**Table of computed band gap, lattice parameter a and lattice parameter b for crystals of space group Pmm2 that contain chlorine**

We compute the band gap, lattice parameter a and lattice parameter b of 9 crystals of space group Pmm2 that contain chlorine with PBE+D3(BJ), using GPAW 26.7.0, and collect the results in the table below. The mean atomic mass column reflects the composition only and is not a result of the calculations.

```
crystal     band gap (eV)  a (Å)  mean atomic mass (u)  b (Å)
SiGeBi2Cl2           0.00   3.94                  98.3  4.070
SiGeSb2Cl2           0.00   3.84                  69.2  3.961
ZrMoPCl              0.00   3.21                  63.4  3.442
In2BrClO2            2.12   3.61                  62.8  4.096
ZrTiP2Cl2            0.00   3.54                  45.3  5.017
TiCdCl2O2            2.14   3.39                  43.9  3.757
SiGeP2Cl2            0.00   3.52                  38.9  3.577
TiZnCl2O2            2.23   3.34                  36.0  3.720
CaTiCl2O2            1.49   3.42                  31.8  3.841
```

The lattice parameter b and the lattice parameter a follow a common trend: where the lattice parameter b is larger, the lattice parameter a is usually larger too. ZrTiP2Cl2 and SiGeBi2Cl2 illustrate a departure: the lattice parameter b is 5.017 Å for ZrTiP2Cl2 and 4.070 Å for SiGeBi2Cl2, but the lattice parameter a of ZrTiP2Cl2 (3.54 Å) is smaller than that of SiGeBi2Cl2 (3.94 Å).

We find a further counterexample in TiCdCl2O2 and SiGeP2Cl2. With 3.757 Å, TiCdCl2O2 has the larger lattice parameter b, while SiGeP2Cl2 reaches 3.577 Å. The lattice parameter a of TiCdCl2O2, however, is smaller, at 3.39 Å compared with 3.52 Å for SiGeP2Cl2. The 3 crystals that contain germanium have a mean lattice parameter a of 3.77 Å, and the remaining ones a mean lattice parameter a of 3.42 Å. The table spans lattice parameter a values between 3.21 Å, for ZrMoPCl, and 3.94 Å, for SiGeBi2Cl2. As is common for PBE+D3(BJ), the calculated band gaps tend to be smaller than the measured values. These calculations do not show whether all of these crystals can be made, and some of them exist only on paper.